**The formation energy, effective electron mass and Young's modulus of crystals that contain selenium**

For 10 crystals that contain selenium, the formation energy, effective electron mass and Young's modulus were calculated with rev-vdW-DF2, using VASP 6.6.1, and are collected in the table below. Unlike the other columns, the mean atomic mass comes from the formula alone and was not calculated.

| crystal | mean atomic mass (u) | formation energy (eV/atom) | electron mass (mₑ) | Young's modulus (GPa) |
|---|---|---|---|---|
| MoSe2 (P6_3/mmc) | 84.6 | -0.6825 | 0.557 | 85 |
| WSe2 (P6_3/mmc) | 113.9 | -0.5509 | 0.480 | 91 |
| ZrSeS (P2/m) | 67.4 | -1.5365 | 0.408 | 60 |
| Hg2SeS (P2_1/m) | 128.1 | -0.1352 | 0.304 | 25 |
| Ge3Te2Se (P3m1) | 92.0 | -0.1470 | 0.302 | 65 |
| Sn2H2Se (C2/m) | 63.7 | 0.0129 | 0.287 | 24 |
| Ga2SeS (Cm) | 62.6 | -0.5848 | 0.269 | 42 |
| SnSe2 (CdI2 type) | 92.2 | -0.3406 | 0.264 | 46 |
| In2SeS (Cm) | 85.2 | -0.5363 | 0.251 | 44 |
| Sb2TeSe4 (C2/m) | 98.1 | -0.1047 | 0.179 | 25 |

The Young's modulus ranges from 24 GPa for Sn2H2Se to 91 GPa for WSe2. On the whole, the Young's modulus and the formation energy move in opposite directions: where the Young's modulus is higher, the formation energy is mostly lower.

Not every pair follows the tendency. Ge3Te2Se has the higher Young's modulus (65 GPa, compared with 42 GPa for Ga2SeS), yet its formation energy is higher (-0.1470 eV/atom, compared with -0.5848 eV/atom). Likewise, the tendency does not hold for WSe2 and ZrSeS. WSe2 has the higher Young's modulus of the two (91 GPa, while ZrSeS has 60 GPa), and yet its formation energy (-0.5509 eV/atom) is higher than that of ZrSeS (-1.5365 eV/atom).